Ionisation energy, minimum direct gap and electron affinity of films that contain cadmium, calculated values

The following table holds 7 films that contain cadmium together with their ionisation energy, minimum direct gap and electron affinity, all calculated by me with TPSS in VASP. Before these calculations, I relaxed the crystal structures with PBEsol.

<table>
<tr><th>crystal</th><th>crystal structure</th><th>film</th><th>ionisation energy (eV)</th><th>minimum direct gap (eV)</th><th>electron affinity (eV)</th></tr>
<tr><td>MgCd2S3(11-20)</td><td>P3m1</td><td>4.1 Å</td><td>6.2</td><td>2.8</td><td>3.457</td></tr>
<tr><td>BeCdSeS(11-20)</td><td>R3m</td><td>7.7 Å</td><td>6.1</td><td>2.5</td><td>3.545</td></tr>
<tr><td>HgCdTe2(100)</td><td>Pmn2_1</td><td>6.9 Å</td><td>5.3</td><td>1.6</td><td>3.683</td></tr>
<tr><td>ZnCd2SeS2(100)</td><td>I-4m2</td><td>6.1 Å</td><td>5.6</td><td>1.8</td><td>3.819</td></tr>
<tr><td>Cd3TeSe2(11-20)</td><td>P3m1</td><td>6.6 Å</td><td>5.5</td><td>1.6</td><td>3.839</td></tr>
<tr><td>CdSe(110)</td><td>zinc blende</td><td>12.9 Å</td><td>5.7</td><td>1.4</td><td>4.336</td></tr>
<tr><td>CdHg2S3(11-20)</td><td>P3m1</td><td>8.3 Å</td><td>5.7</td><td>1.1</td><td>4.520</td></tr>
</table>

In most cases, the crystal with the larger minimum direct gap has the smaller electron affinity. One counterexample is ZnCd2SeS2(100) compared with HgCdTe2(100). Its minimum direct gap is larger (1.8 eV versus 1.6 eV), while its electron affinity is larger (3.819 eV versus 3.683 eV). In this table MgCd2S3(11-20) has the largest minimum direct gap, 2.8 eV, and CdHg2S3(11-20) the smallest, 1.1 eV. The 4 crystals that contain sulfur have a mean minimum direct gap of 2.0 eV. For the others the mean is 1.5 eV.